### Elemental crystals: density and minimum direct gap

This table presents the density and minimum direct gap of 15 elemental crystals. The values were computed with r2SCAN+D3(BJ) using VASP.

```
crystal  structure  density (g/cm³)  minimum direct gap (eV)
Se          P2_1/c             4.30                      1.5
N         P4_2/mnm             1.22                      7.4
S              R-3             2.30                      2.3
S             Pnnm             2.08                      2.5
C          diamond             3.55                      5.9
Se          P3_121             4.86                      1.3
O           P3_221             2.29                      4.3
Br            Cmce             4.26                      1.7
S           P3_121             2.14                      2.6
N             Pa-3             1.18                      7.8
Te          P3_121             6.20                      0.3
N             C2/c             1.18                      7.9
Se             R-3             4.81                      1.7
H             Cmmm             0.12                      9.5
I             Cmce             5.07                      1.3
```

The extremes of the minimum direct gap in this set are H, at 9.5 eV, and Te, at 0.3 eV, the former being the largest and the latter the smallest. A higher density is usually accompanied by a smaller minimum direct gap in this table.

Not every crystal fits. C has a higher density than S (Pnnm) (3.55 g/cm³ against 2.08 g/cm³), but a larger minimum direct gap (5.9 eV against 2.5 eV). Averaged over the 3 crystals that contain nitrogen, the minimum direct gap is 7.7 eV. For the remaining crystals the average is 2.9 eV.